Using VASP 6.6.1 at the PBEsol level, we have calculated the basal-plane product of resistivity and mean free path, volume per atom and maximum zone-centre phonon frequency without LO shift of 13 crystals of space group I4/mmm. The results are collected in the table below.

```
crystal,basal-plane product of resistivity and mean free path (×10⁻¹⁶ Ω m²),volume per atom (Å³),"max. phonon at Γ, no LO shift (cm⁻¹)"
SrFe2P2,17.6,15.853,434
LaCo2B2,16.0,12.808,618
LiHf2,15.6,20.340,375
BaIr2P2,14.8,19.428,429
InNi2Cu,13.2,12.773,252
Hf3C2N,13.0,11.922,635
NbSi2,12.0,14.472,331
Ti3Ru2,10.1,14.467,331
AgSn3,9.4,23.892,125
NbW2,8.7,16.226,252
Nb3Cu2,8.5,15.291,255
NiAg2,7.7,14.475,218
TiMo2,6.0,15.322,264
```

Across the table, the basal-plane product of resistivity and mean free path spans from 6.0 ×10⁻¹⁶ Ω m² in TiMo2 up to 17.6 ×10⁻¹⁶ Ω m² in SrFe2P2. On the whole, the data show a positive tendency, with a higher maximum zone-centre phonon frequency without LO shift mostly found alongside a larger basal-plane product of resistivity and mean free path.

One exception is AgSn3 relative to TiMo2. The basal-plane product of resistivity and mean free path is 9.4 ×10⁻¹⁶ Ω m² for AgSn3 and 6.0 ×10⁻¹⁶ Ω m² for TiMo2, but the maximum zone-centre phonon frequency without LO shift of AgSn3, 125 cm⁻¹, is lower than the 264 cm⁻¹ of TiMo2. For InNi2Cu and Hf3C2N, the basal-plane product of resistivity and mean free path differs only slightly (13.2 ×10⁻¹⁶ Ω m² versus 13.0 ×10⁻¹⁶ Ω m²), while the maximum zone-centre phonon frequency without LO shift differs clearly (252 cm⁻¹ versus 635 cm⁻¹).